This section reports surface energy and mean nearest-neighbour distance of 16 films with (11-20) faces, computed with PET-MAD-S 1.6 in UPET 0.3.1.

| crystal | crystal structure | film | surface energy (J/m²) | mean nearest-neighbour distance (Å) |
|---|---|---|---|---|
| TiSiC2(11-20) | R3m | 6.4 Å | 2.10 | 1.8682 |
| HfSiC2(11-20) | P6_3mc | 8.3 Å | 1.48 | 1.9117 |
| PdPtF6(11-20) | R-3 | 5.3 Å | 0.84 | 1.9268 |
| GaInN2(11-20) | R3m | 8.4 Å | 1.47 | 1.9529 |
| B2SbAs(11-20) | R3m | 5.3 Å | 1.30 | 2.0228 |
| TiNbC2(11-20) | R-3m | 7.7 Å | 3.75 | 2.1200 |
| Ca2N(11-20) | R-3m | 3.6 Å | 0.69 | 2.1876 |
| SrCaF4(11-20) | R-3m | 5.9 Å | 0.69 | 2.3315 |
| Al4AsP3(11-20) | R3m | 5.9 Å | 1.00 | 2.3453 |
| GaAlAs2(11-20) | R3m | 4.0 Å | 0.63 | 2.3957 |
| NaS(11-20) | P6_3/mmc | 4.5 Å | 0.44 | 2.4262 |
| TiCu(11-20) | WC type | 8.1 Å | 1.69 | 2.4890 |
| Al2GaSb3(11-20) | P3m1 | 8.8 Å | 0.64 | 2.6501 |
| GeSnTeSe(11-20) | R3m | 6.3 Å | 0.42 | 2.6513 |
| HgZnTe2(11-20) | R3m | 9.1 Å | 0.23 | 2.6608 |
| Na2Li2TeSe(11-20) | R3m | 9.4 Å | 0.28 | 2.7003 |

A higher surface energy mostly goes with a smaller mean nearest-neighbour distance in this set. TiCu(11-20) and PdPtF6(11-20) do not follow this tendency. TiCu(11-20) has the higher surface energy (1.69 J/m² against 0.84 J/m²), but its mean nearest-neighbour distance (2.4890 Å) is larger than that of PdPtF6(11-20) (1.9268 Å). One more exception is given by TiNbC2(11-20) and HfSiC2(11-20). Although the surface energy of TiNbC2(11-20) is higher (3.75 J/m² compared with 1.48 J/m²), the mean nearest-neighbour distance of TiNbC2(11-20) is larger (2.1200 Å compared with 1.9117 Å). The largest mean nearest-neighbour distance in the table belongs to Na2Li2TeSe(11-20) (2.7003 Å), the smallest to TiSiC2(11-20) (1.8682 Å).